We calculated the band gap and mean nearest-neighbour distance of 11 crystals of space group P4_2/mcm with PBEsol, running the calculations in VASP 6.6.1. The table gathers the results. One column needs no calculation at all: the mean atomic mass comes straight from the formula.

| crystal | band gap (eV) | mean atomic mass (u) | mean nearest-neighbour distance (Å) |
|---|---|---|---|
| As2O3 | 0.0 | 39.6 | 2.125 |
| P2O3 | 0.0 | 22.0 | 2.023 |
| ZrWC | 0.0 | 95.7 | 2.407 |
| Sb2O3 | 0.0 | 58.3 | 2.269 |
| Bi2O3 | 0.0 | 93.2 | 2.341 |
| Sc2O3 | 0.5 | 27.6 | 2.080 |
| Y2O3 | 0.5 | 45.2 | 2.225 |
| Cs2TiAg2Te4 | 0.9 | 115.5 | 2.930 |
| ScAl2BiO6 | 2.5 | 40.4 | 1.963 |
| SrHf2PbO6 | 3.2 | 74.8 | 2.176 |
| KSbF6 | 5.0 | 34.4 | 1.995 |

Scanning the mean nearest-neighbour distance column, you will find the largest value for Cs2TiAg2Te4, at 2.930 Å, and the smallest for ScAl2BiO6, at 1.963 Å. In this table, mean atomic mass and mean nearest-neighbour distance tend to move in the same direction, with a higher mean atomic mass in most cases pairing with a larger mean nearest-neighbour distance. Not every pair follows this rule. ScAl2BiO6 has a higher mean atomic mass than Sc2O3 (40.4 u against 27.6 u), yet its mean nearest-neighbour distance is smaller: 1.963 Å against 2.080 Å.